This table reports the band gap and mean nearest-neighbour distance of 10 crystals that contain selenium, calculated with revPBE+D3(BJ) using GPAW 26.7.0.

```
crystal    structure  band gap (eV)  mean nearest-neighbour distance (Å)
Be4SeS3        P-43m          2.596                               2.0976
Zn4SeS3        P-43m          2.044                               2.3376
Ga2TeSe        P-6m2          0.172                               2.5100
Al4Se3S         P3m1          1.132                               2.4126
ZnSe     zinc blende          1.496                               2.4371
SnSe2           Pa-3          0.000                               2.7225
SnSe2      CdI2 type          0.258                               2.7198
Hg2SeS         P-4m2          0.000                               2.5916
Al2SeS         P-6m2          1.169                               2.3784
SnSe2       P6_3/mmc          0.000                               2.7931
```

Crystals with a larger band gap tend to have a smaller mean nearest-neighbour distance. This does not hold for ZnSe compared with Al4Se3S. With a larger band gap, 1.496 eV versus 1.132 eV, ZnSe nonetheless has a larger mean nearest-neighbour distance, 2.4371 Å versus 2.4126 Å.

Band gaps calculated with revPBE+D3(BJ) are usually smaller than measured ones.